Calculated outward shift of the neighbours, maximum shift of a host atom and maximum gap near the Fermi level for point defects in crystals that contain gallium

We calculate the outward shift of the neighbours, maximum shift of a host atom and maximum gap near the Fermi level of 13 point defects in crystals that contain gallium with PBE in GPAW and collect the values in the table below.

| crystal | crystal structure | defect | mean outward shift of neighbours (Å) | max. shift of a host atom (Å) | max. gap near the Fermi level (eV) |
|---|---|---|---|---|---|
| ZnGa2Te4 | I-4 | Te-on-Zn antisite, cell of 35 atoms | 0.4 | 0.50 | 0.589 |
| Al4GaAs5 | Imm2 | As-on-Al antisite (site 2 of 2), cell of 30 atoms | 0.1 | 0.14 | 0.589 |
| AlGaInAs3 | Cm | In-on-Ga antisite, cell of 36 atoms | 0.1 | 0.13 | 0.381 |
| CsGaS2 | C2/c | Cs vacancy, cell of 31 atoms | 0.1 | 0.38 | 3.169 |
| GaTe | – | Ga-on-Te antisite, sheet, cell of 36 atoms | 0.1 | 0.08 | 0.798 |
| AlGa3P4 | P3m1 | Al-on-Ga antisite (site 3 of 3), cell of 32 atoms | 0.0 | 0.02 | 1.445 |
| Li2AlGaTe4 | I-4 | Al-on-Ga antisite, cell of 32 atoms | 0.0 | 0.02 | 1.785 |
| GaAlAs2 | Cm | Al vacancy (site 2 of 3), cell of 23 atoms | -0.1 | 0.20 | 0.508 |
| Al5GaAs6 | Cm | As vacancy (site 4 of 6), cell of 35 atoms | -0.1 | 0.43 | 0.441 |
| GaS | – | S vacancy, sheet, cell of 35 atoms | -0.2 | 0.27 | 1.029 |
| AlGa4As5 | Cm | As vacancy (site 5 of 5), cell of 29 atoms | -0.2 | 0.51 | 0.453 |
| Ga2SeS | – | Ga vacancy (next to 1 Ga and 3 Se), sheet, cell of 35 atoms | -0.3 | 1.44 | 1.361 |
| GaInTe2 | – | Ga vacancy (site 2 of 2), sheet, cell of 35 atoms | -0.6 | 1.20 | 0.744 |

The Cs vacancy in CsGaS2 has the largest maximum gap near the Fermi level in the table, 3.169 eV, and the In-on-Ga antisite in AlGaInAs3 the smallest, 0.381 eV. The table reveals no clear link between the maximum shift of a host atom and the maximum gap near the Fermi level. The 3 crystals that contain sulfur have a mean maximum gap near the Fermi level of 1.853 eV, the others one of 0.773 eV.